**A survey of volume per atom and density in crystals that contain magnesium**

For 8 crystals that contain magnesium, we collect here the volume per atom and density as calculated with PBE using the unnamed code. The mean atomic mass in the table requires no calculation, since it follows from the formula.

| crystal | volume per atom (Å³) | mean atomic mass (u) | density (g/cm³) |
|---|---|---|---|
| MgB5 (P6/mmm) | 7.7 | 13.06 | 2.80 |
| MgB2 (P-4m2) | 12.9 | 15.31 | 1.96 |
| Li3Mg3H2 (R-3m) | 17.4 | 11.97 | 1.14 |
| MgGeC2 (P6_222) | 17.5 | 30.24 | 2.88 |
| MgAs3 (Cu3Au type) | 19.5 | 62.27 | 5.30 |
| Mg3NbO2 (P-6m2) | 23.5 | 32.97 | 2.33 |
| Mg3CdSe4 (Pmn2_1) | 27.7 | 62.65 | 3.76 |
| Mg3Si2N (P6/mmm) | 30.3 | 23.85 | 1.31 |

- Broadly, crystals with a higher mean atomic mass also tend to have a larger volume per atom.
- Still, there are departures from the trend, such as MgAs3 and Mg3Si2N. Here MgAs3 has the higher mean atomic mass, at 62.27 u against 23.85 u, while its volume per atom is smaller, at 19.5 Å³ against 30.3 Å³.
- At one end of the range sits Mg3Si2N, with a volume per atom of 30.3 Å³. At the other end is MgB5, with 7.7 Å³.